### Outward shift of the neighbours and defect formation energy of point defects in crystals that contain magnesium

Here 18 point defects in crystals that contain magnesium appear with their outward shift of the neighbours and defect formation energy, each computed with PET-OMat-S using UPET 0.3.1.

| crystal | crystal structure | defect | mean outward shift of neighbours (Å) | defect formation energy (eV) |
|---|---|---|---|---|
| CaMg4Hf | P-6m2 | Hf vacancy, cell of 35 atoms | 0.079 | 0.362 |
| Mg2SeS | R-3m | Se-on-S antisite, cell of 28 atoms | 0.065 | 0.404 |
| Mg5Hg3 | P6_3/mcm | Hg-on-Mg antisite (5-fold site), cell of 32 atoms | −0.029 | 0.934 |
| MgCdSe2 | R3m | Cd-on-Mg antisite, cell of 28 atoms | 0.074 | 1.249 |
| MgCdPI | P3m1 | P-on-I antisite, −1% biaxial strain in the (0001) plane, cell of 36 atoms | −0.508 | 1.379 |
| MgSnAs2 | I-42d | As vacancy, cell of 31 atoms | −0.004 | 1.570 |
| MgAl2C2 | P-3m1 | Mg-on-Al antisite, cell of 30 atoms | 0.103 | 1.770 |
| MgZnGeO4 | I2_12_12_1 | Ge-on-Zn antisite, cell of 28 atoms | 0.151 | 1.860 |
| Mg2CuAgSb2 | R3m | Sb-on-Ag antisite, cell of 24 atoms | 0.169 | 1.901 |
| MgCd3Te4 | P3m1 | Te vacancy (site 1 of 4), cell of 31 atoms | 0.097 | 2.526 |
| CaMgAsBr | Pmm2 | Mg vacancy, cell of 31 atoms | 0.292 | 2.622 |
| Mg2SiO4 | spinel | Mg-on-Si antisite, cell of 56 atoms | 0.259 | 5.939 |
| Mg2SiSnN4 | I-4 | Sn vacancy, cell of 31 atoms | 0.232 | 7.062 |
| CaMgO4 | P2_1/c | Ca vacancy, cell of 23 atoms | 0.254 | 7.758 |
| MgSiO3 | R3c | Mg vacancy, cell of 39 atoms | 0.078 | 7.758 |
| MgO | rock salt | Mg vacancy, cell of 53 atoms | 0.130 | 7.835 |
| Mg2TiSnO6 | R3 | Sn vacancy, cell of 39 atoms | 0.229 | 9.120 |
| MgF2 | rutile | Mg vacancy, cell of 23 atoms | 0.162 | 12.603 |

The Hf vacancy in CaMg4Hf shows the lowest defect formation energy, 0.362 eV, and the Mg vacancy in MgF2 the highest, 12.603 eV. Crystals with a larger outward shift of the neighbours mostly have a higher defect formation energy as well. Compare the Mg vacancy in CaMgAsBr with the Mg vacancy in MgF2: the Mg vacancy in CaMgAsBr has the larger outward shift of the neighbours (0.292 Å versus 0.162 Å) but the lower defect formation energy (2.622 eV versus 12.603 eV). The Hf vacancy in CaMg4Hf and the Mg vacancy in MgSiO3 have nearly the same outward shift of the neighbours (0.079 Å and 0.078 Å) but clearly different defect formation energies (0.362 eV and 7.758 eV).